For 12 crystals that contain cadmium, the formation energy, bulk modulus and elastic constant C11 given below were computed with MACE 0.3.16 at the MACE-MPA-0 level.

| crystal | formation energy (eV/atom) | bulk modulus (GPa) | C11 (GPa) |
|---|---|---|---|
| CdCN2 (R-3m) | -0.01 | 89.6 | 102 |
| Ca3In3CdPb (R-3m) | -0.25 | 28.6 | 41 |
| Mg2CdAsP (P-4m2) | -0.36 | 57.3 | 98 |
| Mg2CdAs2 (P-4m2) | -0.37 | 52.7 | 88 |
| MgZn2CdTe4 (P-4m2) | -0.58 | 39.2 | 64 |
| Zn3CdSe2S2 (R3m) | -0.72 | 56.5 | 93 |
| ZnCd4O5 (I4/mmm) | -1.17 | 126.0 | 186 |
| ZnCdO2 (P-6m2) | -1.21 | 116.9 | 142 |
| Zn5CdO6 (P3m1) | -1.48 | 117.9 | 163 |
| Cd4SiGeO8 (I-4) | -1.73 | 85.2 | 108 |
| MgScGa3CdO8 (R3m) | -2.29 | 151.2 | 245 |
| HfAl2CdO6 (P-3m1) | -2.76 | 162.7 | 206 |

Crystals with a higher elastic constant C11 tend to have a higher bulk modulus. This tendency is not without exceptions. Although Cd4SiGeO8 has the higher elastic constant C11 (108 GPa against 102 GPa for CdCN2), its bulk modulus of 85.2 GPa is lower than that of CdCN2, 89.6 GPa. The 6 crystals that contain oxygen have a mean elastic constant C11 of 175 GPa, compared with 81 GPa for the remaining entries. The elastic constant C11 ranges from 41 GPa for Ca3In3CdPb to 245 GPa for MgScGa3CdO8.